## Sheets that contain selenium and their ionisation energy and minimum direct gap

What we had here were 7 sheets that contain selenium, and for each of them we calculated the ionisation energy and minimum direct gap with LDA, using SIESTA. The geometries came from an earlier relaxation with r2SCAN+D3(BJ).

```
crystal          form  ionisation energy (eV)  minimum direct gap (eV)
GaInSe2      2 layers                   5.851                    1.028
In6Se5S      2 layers                   5.770                    1.072
InSe         4 layers                   5.607                    1.367
In2TeSe  single layer                   5.798                    1.443
WMoSe4       2 layers                   5.342                    1.460
Mo2Se3S      2 layers                   5.149                    1.473
MoSeS        2 layers                   6.026                    1.556
```

The minimum direct gaps and ionisation energies in the table did not line up in any clear way. For ionisation energy, the range ran from 5.149 eV for Mo2Se3S up to 6.026 eV for MoSeS.